Calculated with WC in FLEUR MaX-R8.1, the degree of spin polarisation near the Fermi level and density of states near the Fermi level of 15 crystals that contain hafnium are collected in the table below. The crystal structures had been relaxed with PBEsol before these calculations. Mean atomic masses in the table follow from the formulas and are not results of the calculations.

```
crystal       structure  degree of spin polarisation (%)  mean atomic mass (u)  DOS within 0.2 eV of the Fermi level (states/eV per atom)
HfVO4              R-3m                           100.00                 48.90                                                       0.49
Sr2HfRuO6          I4/m                            96.05                 55.08                                                       0.26
HfTi2CrN4          Cmmm                            15.20                 47.78                                                       0.41
HfVSe4             Cmmm                            81.85                 90.89                                                       0.65
HfFe2PbO6           R32                            79.26                 59.34                                                       0.45
Cs2HfVBr6         P-3m1                            84.15                 97.47                                                       0.36
HfFe2       cubic Laves                             3.36                 96.73                                                       0.86
HfVCu2O4         P4/mmm                            33.86                 52.56                                                       0.34
HfCrC2           P4/mmm                            49.99                 63.63                                                       0.55
Cs2HfTiBr6        P-3m1                            20.08                 97.16                                                       0.33
HfRuSn2O6         Fm-3m                            75.84                 61.30                                                       0.31
BaHfFe2O6           R32                            68.50                 52.35                                                       0.43
HfNbCrN3           P3m1                             9.00                 60.90                                                       0.36
Li2HfVO4         P4/mmm                            46.43                 38.41                                                       0.26
HfCrN2            P-3m1                            27.25                 64.62                                                       0.34
```

With 100.00 %, HfVO4 has the highest degree of spin polarisation near the Fermi level listed, while HfFe2 has the lowest at 3.36 %. No clear relation between mean atomic mass and degree of spin polarisation near the Fermi level can be seen in this table. The 3 crystals that contain nitrogen have a mean degree of spin polarisation near the Fermi level of 17.15 %, the others one of 61.61 %. A similar mean atomic mass does not imply a similar degree of spin polarisation near the Fermi level: Cs2HfVBr6 and HfFe2 have 97.47 u and 96.73 u, but 84.15 % and 3.36 %.